For 9 crystals of space group I-42d I calculated the minimum direct gaps with HSE06@PBE, using GPAW. The results are in the table. The geometries come from an earlier relaxation with PBEsol. I did not calculate the mean atomic mass. It is fixed by the formula of each crystal.

| crystal | minimum direct gap (eV) | mean atomic mass (u) |
|---|---|---|
| SiSe2 | 3.224 | 62.01 |
| SiS2 | 4.085 | 30.74 |
| SiO2 | 7.628 | 20.03 |
| SiTe2 | 1.894 | 94.43 |
| MgGeP2 | 2.050 | 39.72 |
| BeSnP2 | 1.680 | 47.42 |
| SiGe2Sn | 1.029 | 73.01 |
| AlAgTe2 | 2.011 | 97.51 |
| InAgS2 | 1.375 | 71.70 |

Sorting by mean atomic mass roughly reverses the order by minimum direct gap, since higher mean atomic masses tend to come with smaller minimum direct gaps. I note AlAgTe2 against InAgS2 as an exception: the mean atomic mass is 97.51 u vs. 71.70 u, so the mean atomic mass of AlAgTe2 is higher, while its minimum direct gap, 2.011 eV, is larger than the 1.375 eV I get for InAgS2. In the series SiO2 7.628 eV, SiS2 4.085 eV, SiSe2 3.224 eV, SiTe2 1.894 eV, where one element is replaced by the next one down its group, the minimum direct gap decreases each time. The 5 crystals that contain silicon have a mean minimum direct gap of 3.572 eV, the others one of 1.779 eV. I get the largest minimum direct gap for SiO2, at 7.628 eV, and the smallest minimum direct gap for SiGe2Sn, at 1.029 eV.